Calculated values of net spin moment per atom, density and volume per atom are reported here for 8 crystals that contain manganese. They were obtained with Quantum ESPRESSO 7.5 at the PBE level.

| crystal | structure | net moment per atom (μB) | density (g/cm³) | volume per atom (Å³) |
|---|---|---|---|---|
| ScMnAu4 | C2/m | 0.6 | 13.79 | 17.822 |
| MnNi3 | Cu3Au type | 1.2 | 8.46 | 11.337 |
| Mn2Sb | P4/nmm | 0.0 | 7.70 | 16.645 |
| Mg4MnS5 | P3m1 | 0.5 | 2.27 | 22.891 |
| MnFeBi2O6 | R3 | 0.7 | 8.41 | 12.331 |
| Mn2Ni6Pd3Pt | Pmm2 | 1.1 | 10.44 | 12.948 |
| KMnS2 | C2/c | 0.5 | 2.65 | 24.776 |
| MnFeAs | P-62m | 1.5 | 7.85 | 13.094 |

Across the table, the net spin moment per atom is largest for MnFeAs (1.5 μB) and smallest for Mn2Sb (0.0 μB). As a rule, though not in every case, the volume per atom is smaller for crystals whose net spin moment per atom is larger. MnFeAs and MnFeBi2O6 provide a counterexample. The net spin moment per atom of MnFeAs is larger (1.5 μB against 0.7 μB), but the volume per atom of MnFeAs is larger (13.094 Å³ against 12.331 Å³).